# Computed values of band gap, ionisation energy and electron affinity for films that contain zinc

The table lists the band gap, ionisation energy and electron affinity of 9 films that contain zinc, calculated with r2SCAN in VASP.

```
crystal          crystal structure   film  band gap (eV)  ionisation energy (eV)  electron affinity (eV)
ZnAlSbTe(11-20)                R3m  6.5 Å            0.8                    5.31                    4.47
ZnHgS2(11-20)                  R3m  5.9 Å            1.9                    6.07                    4.17
ZnSiN2(11-20)                 P3m1  7.6 Å            1.4                    5.27                    3.87
ZnHgSeS(11-20)                P3m1  4.1 Å            2.4                    6.20                    3.78
MgZn4Te5(11-20)                R3m  6.5 Å            2.1                    5.55                    3.50
MgZn2Te3(11-20)               P3m1  8.7 Å            2.5                    5.67                    3.14
Zn2SeS(11-20)                 P3m1  3.9 Å            3.4                    6.39                    2.95
SrZnAsF(100)                P4/nmm  6.1 Å            0.8                    3.59                    2.77
CaZn2P2(11-20)               P-3m1  4.0 Å            2.0                    4.71                    2.72
```

No crystal here exceeds Zn2SeS(11-20) in ionisation energy, and none falls below SrZnAsF(100). In most cases, where the ionisation energy is higher, the band gap is larger too. The tendency does not hold for ZnAlSbTe(11-20) and CaZn2P2(11-20). Although ZnAlSbTe(11-20) has a higher ionisation energy (5.31 eV, compared with 4.71 eV), its band gap is smaller: 0.8 eV against 2.0 eV. The 3 crystals that contain sulfur have a mean ionisation energy of 6.22 eV, the others one of 5.02 eV.